**Calculated electron affinity, ionisation energy and band gap for films that contain nitrogen**

Calculations with AM05, run in SIESTA, gave the electron affinity, ionisation energy and band gap of 8 films that contain nitrogen, which are listed in the table. Structural relaxation had been carried out earlier with PBE, and the relaxed structures were used as given.

```
crystal	crystal structure	film	electron affinity (eV)	ionisation energy (eV)	band gap (eV)
GaAl3N4(010)	Cm	7.9 Å	3.156	5.614	2.458
Al2GaInN4(11-20)	P3m1	8.1 Å	3.982	5.299	1.317
Sc2AlIn2N5(010)	Imm2	6.8 Å	2.742	3.956	1.214
AlGaIn2N4(010)	Cm	8.4 Å	4.335	5.200	0.865
Y3Sc2InN6(010)	–	7 Å, Y at the surface	2.329	3.002	0.673
Ba3BiN(10-10)	P6_3/mmc	20.2 Å	1.708	2.302	0.594
In5AsN4(100)	Imm2	7.3 Å	4.287	4.831	0.544
La2YSc2InN6(010)	–	7 Å, La at the surface	1.230	1.551	0.321
```

On the whole, the electron affinity was larger where the ionisation energy was higher, although the tendency was not strict. Comparing GaAl3N4(010) with AlGaIn2N4(010) went against the tendency: the ionisation energy of GaAl3N4(010) was higher (5.614 eV against 5.200 eV), yet its electron affinity was smaller (3.156 eV against 4.335 eV). The electron affinity ranged from 1.230 eV for La2YSc2InN6(010) to 4.335 eV for AlGaIn2N4(010), so these two crystals had the smallest and the largest electron affinity in the set.